# Computed mean nearest-neighbour distance, elastic constant C12, elastic constant C44 and Young's modulus across crystals that contain indium

Here are calculated values for 13 crystals that contain indium, covering mean nearest-neighbour distance, elastic constant C12, elastic constant C44 and Young's modulus, obtained with PET-OMat-S using UPET.

| crystal | structure | mean nearest-neighbour distance (Å) | C12 (GPa) | C44 (GPa) | Young's modulus (GPa) |
|---|---|---|---|---|---|
| In2NiSnO6 | P-6m2 | 2.043 | 176.01 | 58 | 60 |
| TiIn3C3 | P6_3/mmc | 2.273 | 123.41 | 21 | 80 |
| Zr4In2BO | P-3m1 | 2.533 | 56.29 | 51 | 108 |
| LiIn2AgSe4 | I-4 | 2.607 | 29.44 | 20 | 37 |
| CrIn2FeCu4 | R-3m | 2.636 | 86.52 | 20 | 67 |
| In2CdSnAs4 | I-42m | 2.671 | 36.14 | 31 | 59 |
| Ga3InSb4 | R3m | 2.710 | 23.51 | 21 | 59 |
| LiIn3Pt2 | R3m | 2.719 | 66.54 | 12 | 42 |
| Al2Ga3In3Sb8 | P3m1 | 2.738 | 29.80 | 19 | 56 |
| MnIn2Ni | P4/mmm | 2.760 | 52.30 | 52 | 89 |
| InRu | CsCl type | 2.802 | 126.07 | 91 | 176 |
| In2AuSb3 | P-3m1 | 2.942 | 32.93 | 22 | 30 |
| Cs2InAgBr6 | Fm-3m | 2.997 | 17.57 | 10 | 23 |

The Young's modulus is highest for InRu, at 176 GPa, and lowest for Cs2InAgBr6, at 23 GPa. On the whole, a higher Young's modulus goes along with a higher elastic constant C44 in this set.

This does not hold for CrIn2FeCu4 and In2AuSb3: the Young's modulus of CrIn2FeCu4 is higher (67 GPa compared with 30 GPa), but its elastic constant C44 is lower, 20 GPa against 22 GPa. Despite a very similar Young's modulus, 60 GPa and 59 GPa, the elastic constant C44 of In2NiSnO6 (58 GPa) is clearly different from that of Ga3InSb4 (21 GPa).